# Exercise: distance to the site's neighbours and change in volume per atom for a set of point defects in crystals that contain aluminium

The table below listed the distance to the site's neighbours and change in volume per atom of 14 point defects in crystals that contain aluminium, all calculated with PET-OMat-S in UPET.

| crystal | crystal structure | defect | mean distance to neighbours (Å) | change in volume (%) |
|---|---|---|---|---|
| AlPt | P2_13 | 3.12% Mn | 2.66 | -0.097 |
| AlGa | R-3m | Sn-doped, cell of 32 atoms | 3.02 | 1.985 |
| AlAgS2 | I-42d | Te-doped, cell of 32 atoms | 2.67 | 2.403 |
| AlIn2N3 | P3m1 | Ga-doped, cell of 24 atoms | 2.07 | 0.794 |
| Al3InN4 | P-43m | C-doped, cell of 32 atoms | 2.00 | 1.152 |
| AlNi | Cmmm | 25% Pd, −2% biaxial strain in the (110) plane | 2.51 | 3.463 |
| SrAl4 | I4/mmm | La-doped, cell of 25 atoms | 3.48 | -1.028 |
| AlRu | CsCl type | 6.25% Sc | 2.69 | 1.510 |
| NbAl3 | I4/mmm | Cd-doped, cell of 36 atoms | 2.88 | 0.989 |
| Sc2AlN3 | P-3m1 | 3.7% Si | 2.45 | 3.284 |
| AlGaPN | R3m | Se-doped, cell of 28 atoms | 2.43 | 1.224 |
| Al2SiO5 | Pnma | Y-doped, cell of 32 atoms | 2.20 | 6.503 |
| Ti4AlCN2 | P3m1 | 12.5% Mn | 2.09 | -1.010 |
| Ta3AlC2 | P6_3/mmc | 8.33% N | 2.22 | -0.297 |

The change in volume per atom did not follow the distance to the site's neighbours in any clear way here. Reading down the column, we found the largest change in volume per atom for Y-doped Al2SiO5 (6.503 %) and the smallest change in volume per atom for La-doped SrAl4 (-1.028 %). Although their distances to the site's neighbours were close (2.20 Å for Y-doped Al2SiO5, 2.22 Å for Ta3AlC2 with 8.33% N), the changes in volume per atom differed clearly: 6.503 % against -0.297 %.